# Reading a table of films with (110) faces: work function and density of states near the Fermi level

Consider the following 19 films with (110) faces. Their work function and density of states near the Fermi level were calculated using VASP at the PBEsol level, and the results are given in the table.

| crystal | crystal structure | film | work function (eV) | DOS within 0.2 eV of the Fermi level (states/eV per atom) |
|---|---|---|---|---|
| HfCu(110) | CsCl type | 9.0 Å | 3.94 | 1.19 |
| Fe3Ni(110) | Fm-3m | 4.0 Å | 4.83 | 1.05 |
| Cs(110) | fcc | 8.1 Å | 2.05 | 1.19 |
| LiGa2Ir(110) | Heusler | 6.4 Å | 4.36 | 0.37 |
| ZrN(110) | rock salt | 8.1 Å | 2.94 | 0.52 |
| HfBeCo2(110) | – | 9 Å, Be at the surface | 4.29 | 0.70 |
| LiBi(110) | P4/mmm | 14.1 Å | 3.89 | 0.43 |
| WMoN2(110) | Pmm2 | 7.0 Å | 3.90 | 0.60 |
| Ti2FeCo(110) | – | 8 Å, Co at the surface | 4.42 | 0.54 |
| TiTaSi4(110) | – | 8 Å, Si at the surface | 4.29 | 0.55 |
| Al2CuAg(110) | P4mm | 9.9 Å | 4.43 | 0.44 |
| ZrSi2(110) | Cmcm | 10.7 Å | 3.17 | 0.36 |
| ScAl(110) | CsCl type | 16.6 Å | 3.78 | 0.56 |
| YHg(110) | CsCl type | 7.8 Å | 3.75 | 1.08 |
| InN(110) | rock salt | 16.5 Å | 4.50 | 0.11 |
| HfRu(110) | – | 11 Å, Hf at the surface | 4.44 | 0.59 |
| W3Mo2(110) | C2/m | 4.2 Å | 4.37 | 0.99 |
| Li2GaAu(110) | F-43m | 4.4 Å | 3.22 | 0.29 |
| FeCoSi4(110) | – | 8 Å, Co at the surface | 4.89 | 0.77 |

The density of states near the Fermi level does not follow the work function in any obvious way here.